Using GPAW 26.7.0 with LDA, we computed the ionisation energy, surface energy and band gap of 9 films with (11-20) faces. The table gives the values.

| crystal | crystal structure | film | ionisation energy (eV) | surface energy (J/m²) | band gap (eV) |
|---|---|---|---|---|---|
| GaInBiAs(11-20) | P3m1 | 6.5 Å | 4.929 | 0.50 | 0.4 |
| SrHfN2(11-20) | R-3m | 9.9 Å | 2.889 | 1.75 | 0.7 |
| SnPbTe2(11-20) | R-3m | 4.5 Å | 4.692 | 0.33 | 0.7 |
| InAlSb2(11-20) | R3m | 8.9 Å | 4.952 | 0.59 | 0.7 |
| Hg2AsI(11-20) | R3m | 8.9 Å | 5.348 | 0.19 | 1.2 |
| In2SbAs(11-20) | R3m | 4.4 Å | 5.108 | 0.47 | 1.2 |
| CdHgTeS(11-20) | P3m1 | 6.5 Å | 5.740 | 0.28 | 1.4 |
| Zn2AsBr(11-20) | R3m | 4.1 Å | 5.939 | 0.30 | 2.3 |
| MgGeO3(11-20) | R-3 | 4.9 Å | 7.164 | 1.61 | 2.7 |

The ionisation energy ranged from 2.889 eV for SrHfN2(11-20) to 7.164 eV for MgGeO3(11-20). As a tendency, a higher ionisation energy went with a larger band gap in this table. An exception to this was found in GaInBiAs(11-20) compared with SrHfN2(11-20): 4.929 eV against 2.889 eV for the ionisation energy, which is higher for GaInBiAs(11-20), but 0.4 eV against 0.7 eV for the band gap, which is smaller for GaInBiAs(11-20).